The following table contains calculated values of the volume per atom and density for 6 crystals of space group I-42m that contain selenium. The calculations were carried out in VASP 6.6.1 with r2SCAN. It should be noted that the mean atomic mass is taken from the formula rather than from the calculations.

```
crystal	volume per atom (Å³)	density (g/cm³)	mean atomic mass (u)
Hg4Te3Se	34.03	7.7	158.0
GaInTl2Se4	27.81	6.8	113.6
Ga2CuAgSe4	23.30	5.6	78.3
ZrZnCu2Se4	23.11	5.4	74.9
HfZnCu2Se4	22.91	6.2	85.9
TiZnCu2Se4	21.98	5.3	69.5
```

Hg4Te3Se is found to have the largest volume per atom in the table (34.03 Å³), while TiZnCu2Se4 has the smallest (21.98 Å³). As a rule, the crystals with the larger volume per atom are also those with the higher density. This does not hold for Ga2CuAgSe4 and HfZnCu2Se4. The volume per atom of Ga2CuAgSe4 is larger (23.30 Å³ against 22.91 Å³), but its density is lower (5.6 g/cm³ against 6.2 g/cm³). Mean atomic mass in u, divided by volume per atom in Å³, gives the density once the factor 1.6605 is applied for conversion to g/cm³. Along TiZnCu2Se4 21.98 Å³, ZrZnCu2Se4 23.11 Å³, HfZnCu2Se4 22.91 Å³, where only one element moves down its group, the volume per atom does not follow a single direction. Calculations of this kind do not show whether all of these crystals can be made, and some of them exist only on paper.